### Table of degree of spin polarisation near the Fermi level and Fermi velocity for crystals of two elements

Here I have collected degree of spin polarisation near the Fermi level and Fermi velocity for 6 crystals of two elements. All values were calculated with PBE, using SIESTA.

| crystal | degree of spin polarisation (%) | mean Fermi velocity (×10⁵ m/s) |
|---|---|---|
| MnAl (CsCl type) | 74.8 | 2.6 |
| Co3Rh (Cu3Au type) | 56.8 | 2.8 |
| AlCo3 (P-6m2) | 40.1 | 2.9 |
| FeSi (NiAs type) | 27.7 | 3.3 |
| FeCo3 (Cu3Au type) | 68.4 | 3.5 |
| Al2Co (CdI2 type) | 11.2 | 4.6 |

Crystals with a higher degree of spin polarisation near the Fermi level tend to have a lower Fermi velocity, though not in every case. For FeCo3 and AlCo3 the order is different: FeCo3 has the higher degree of spin polarisation near the Fermi level (68.4 % versus 40.1 %), while its Fermi velocity (3.5 ×10⁵ m/s) is higher than that of AlCo3 (2.9 ×10⁵ m/s). Al2Co has the highest Fermi velocity here, at 4.6 ×10⁵ m/s, and MnAl the lowest, at 2.6 ×10⁵ m/s.